This entry covers 9 crystals that contain titanium. Their maximum atomic spin moments come from r2SCAN calculations run in VASP 6.6.1. All calculations start from structures that had already been relaxed with PBEsol. Keep in mind that the mean atomic mass comes straight from the formula, not from the calculations.

```json
[
  {"crystal": "Ti2MnCoO6", "structure": "R3", "max. spin moment of an atom (μB)": 3.530, "mean atomic mass (u)": 30.6},
  {"crystal": "TiVO4", "structure": "I4_1md", "max. spin moment of an atom (μB)": 1.035, "mean atomic mass (u)": 27.1},
  {"crystal": "TiCrCuSe4", "structure": "Ima2", "max. spin moment of an atom (μB)": 3.038, "mean atomic mass (u)": 68.5},
  {"crystal": "TiTa3O8", "structure": "P2/m", "max. spin moment of an atom (μB)": 0.537, "mean atomic mass (u)": 59.9},
  {"crystal": "Ti3VO8", "structure": "Immm", "max. spin moment of an atom (μB)": 0.940, "mean atomic mass (u)": 26.9},
  {"crystal": "Ti2MoSnO8", "structure": "Immm", "max. spin moment of an atom (μB)": 1.529, "mean atomic mass (u)": 36.5},
  {"crystal": "HfTiNbVO8", "structure": "Pm", "max. spin moment of an atom (μB)": 1.716, "mean atomic mass (u)": 41.5},
  {"crystal": "La2TiFeO6", "structure": "P4/mmm", "max. spin moment of an atom (μB)": 3.660, "mean atomic mass (u)": 47.8},
  {"crystal": "Cs2TiPCl", "structure": "P-6m2", "max. spin moment of an atom (μB)": 1.383, "mean atomic mass (u)": 76.0}
]
```

Looking at the maximum atomic spin moment, TiTa3O8 is at the low end of the table with 0.537 μB and La2TiFeO6 at the high end with 3.660 μB. The mean atomic mass does not follow the maximum atomic spin moment in any clear way here.